# Calculated densities of states near the Fermi level of crystals of space group P-62m

Calculations with PBEsol in GPAW 26.7.0 provide the densities of states near the Fermi level of the 12 crystals of space group P-62m gathered in the table below. All structures had first been relaxed with PBE, and the present calculations were carried out on these relaxed structures. Unlike the other columns, the mean atomic mass requires no calculation of this kind, since it is fixed by the formula alone.

| crystal | mean atomic mass (u) | DOS within 0.2 eV of the Fermi level (states/eV per atom) |
|---|---|---|
| NiReP | 92.0 | 0.545 |
| ZrRuC | 68.1 | 0.508 |
| Ti3Co3Si2Ge | 49.9 | 0.764 |
| FePtSb | 124.2 | 1.259 |
| LaHf3Bi5 | 191.0 | 0.538 |
| LuPtSn | 162.9 | 0.349 |
| ZrAlNi | 59.0 | 0.536 |
| Ti3Ir3Si2Ge | 94.3 | 0.702 |
| Cs3NbAl2Ge3 | 84.8 | 0.840 |
| Cs3NbAl2Si3 | 70.0 | 0.922 |
| Mn2P | 46.9 | 0.897 |
| Ti6Si2B | 39.4 | 0.660 |

Of the crystals listed, FePtSb has the highest density of states near the Fermi level, 1.259 states/eV per atom, and LuPtSn the lowest, at 0.349 states/eV per atom. In this table the density of states near the Fermi level does not follow the mean atomic mass in any evident manner. A calculation of this kind cannot decide whether a crystal can be made, and some of the crystals here exist only on paper.